### Computed density and volume per atom of crystals of space group C2/m that contain oxygen

Calculations with CHGNet 0.3.0+D3(BJ) in the chgnet package supply the density and volume per atom of 7 crystals of space group C2/m that contain oxygen, and the table collects the results. Unlike the other columns, the mean atomic mass is not computed from the calculations. It is fixed by the formula alone.

```
crystal   mean atomic mass (u)  density (g/cm³)  volume per atom (Å³)
Ta2ZnO6                   58.1              7.8                12.331
Sc2Ge2O7                  31.6              4.2                12.617
ScInO3                    41.6              5.4                12.766
HfTi3O8                   37.5              5.7                10.988
AlGaO3                    28.9              4.7                10.199
HfTiO4                    48.4              6.1                13.220
Al2O3                     20.4              3.6                 9.444
```

The table suggests that the mean atomic mass follows the volume per atom in the same direction, so that a larger volume per atom generally goes along with a higher mean atomic mass. A counterexample is provided by ScInO3, whose volume per atom of 12.766 Å³ is larger than the 12.331 Å³ of Ta2ZnO6, while its mean atomic mass (41.6 u) is nevertheless lower than the 58.1 u of Ta2ZnO6.